# Calculated change in volume per atom, distance to the site's neighbours and density of states near the Fermi level for a set of point defects in crystals that contain tin

The following table reports calculated values of the change in volume per atom, distance to the site's neighbours and density of states near the Fermi level for 13 point defects in crystals that contain tin, obtained at the PBEsol level in the unnamed plane-wave code.

```
crystal,crystal structure,defect,change in volume (%),mean distance to neighbours (Å),DOS within 0.4 eV of the Fermi level (states/eV per atom)
SnAs,rock salt,6.25% Sb,1.4,2.956,0.364
CuSn,NiAs type,"Pt-doped, cell of 32 atoms",0.6,2.679,0.315
GeSn2Te4,P-1,"Sb-doped, cell of 35 atoms",0.4,3.047,0.376
Ge3Sn2,Cm,8.33% Sb,3.2,2.839,0.169
Zr2Hf3Sn,Pmm2,25% Pb,0.5,3.149,0.944
Si2GeSn,P-6m2,"Pb-doped, cell of 32 atoms",0.6,2.628,0.133
Au2PdSn3,R-3c,"Ag-doped, cell of 24 atoms",1.4,2.851,0.358
Si7Sn5,Cm,7.14% As,0.7,2.682,0.168
Si2GeSnC2,I-4m2,"Bi-doped, cell of 30 atoms",2.4,2.528,0.174
Ag4SnBi,F-43m,"In-doped, cell of 24 atoms",-1.2,3.271,0.310
Ge9Sn,R3m,"P-doped, cell of 30 atoms",0.0,2.436,0.152
AuSn,NiAs type,12.5% Y,0.8,2.940,0.385
Cu5Sn2Te7,C2,20% In,7.8,2.830,0.321
```

At one end of the range of distances to the site's neighbours stands In-doped Ag4SnBi with 3.271 Å, at the other P-doped Ge9Sn with 2.436 Å. The data suggest that the distance to the site's neighbours is generally larger in crystals whose density of states near the Fermi level is higher. One departure from the trend concerns AuSn with 12.5% Y and In-doped Ag4SnBi. Although the density of states near the Fermi level of AuSn with 12.5% Y is higher, at 0.385 states/eV per atom compared with 0.310 states/eV per atom, its distance to the site's neighbours is smaller, 2.940 Å against 3.271 Å.